This table gives the maximum atomic spin moment and maximum gap near the Fermi level of 18 point defects in crystals that contain silicon as calculated with PBEsol in Quantum ESPRESSO.

<table>
<tr><th>crystal</th><th>crystal structure</th><th>defect</th><th>max. spin moment of an atom (μB)</th><th>max. gap near the Fermi level (eV)</th></tr>
<tr><td>Si5GeN8</td><td>Pm</td><td>N vacancy (site 1 of 8), cell of 27 atoms</td><td>0.1</td><td>1.381</td></tr>
<tr><td>ZrSiO4</td><td>F-43m</td><td>Ga-doped, cell of 24 atoms</td><td>0.1</td><td>4.883</td></tr>
<tr><td>Ge2SiN4</td><td>I-42d</td><td>12.5% In</td><td>0.1</td><td>2.099</td></tr>
<tr><td>KLaSiS4</td><td>P2_1/m</td><td>12.5% Cl</td><td>0.1</td><td>1.089</td></tr>
<tr><td>Mg2SiGeO6</td><td>R3</td><td>Mg-on-Ge antisite, cell of 40 atoms</td><td>0.2</td><td>4.583</td></tr>
<tr><td>Zn4SiGeO8</td><td>I-4</td><td>Zn vacancy, cell of 27 atoms</td><td>0.2</td><td>2.473</td></tr>
<tr><td>Si2CO6</td><td>C2</td><td>N-doped, cell of 54 atoms</td><td>0.2</td><td>2.001</td></tr>
<tr><td>SiCO4</td><td>I4_1md</td><td>25% Ga</td><td>0.3</td><td>2.215</td></tr>
<tr><td>TiSiN2O</td><td>Cc</td><td>16.7% Cl</td><td>0.3</td><td>2.315</td></tr>
<tr><td>TiSiO4</td><td>P2</td><td>F-doped, cell of 36 atoms</td><td>0.3</td><td>3.796</td></tr>
<tr><td>MgZnSiO4</td><td>Cm</td><td>Ga-doped, cell of 28 atoms</td><td>0.4</td><td>2.215</td></tr>
<tr><td>In2Si2O7</td><td>C2/m</td><td>14.3% N</td><td>0.5</td><td>1.306</td></tr>
<tr><td>SiO2</td><td>C2</td><td>N-doped, cell of 24 atoms</td><td>0.5</td><td>4.079</td></tr>
<tr><td>SiGe3N4O2</td><td>P1</td><td>Ge vacancy (site 1 of 3), cell of 29 atoms</td><td>0.6</td><td>2.050</td></tr>
<tr><td>Si3GeO8</td><td>P-4</td><td>Si vacancy (site 2 of 2), cell of 23 atoms</td><td>0.7</td><td>3.561</td></tr>
<tr><td>ZnSiO3</td><td>C2/m</td><td>Si vacancy, cell of 29 atoms</td><td>0.8</td><td>2.409</td></tr>
<tr><td>SiGeO4</td><td>Pc</td><td>Si vacancy, cell of 23 atoms</td><td>0.8</td><td>2.289</td></tr>
<tr><td>Li2MnSiO4</td><td>I-42m</td><td>Si-on-Mn antisite, cell of 32 atoms</td><td>3.9</td><td>0.608</td></tr>
</table>

Sorting by maximum atomic spin moment does not put the maximum gap near the Fermi level values into any recognisable order. The maximum gap near the Fermi level spans from 0.608 eV for the Si-on-Mn antisite in Li2MnSiO4 to 4.883 eV for Ga-doped ZrSiO4. Averaged over the 15 crystals that contain oxygen, the maximum gap near the Fermi level is 2.719 eV, and over the remaining ones it is 1.523 eV.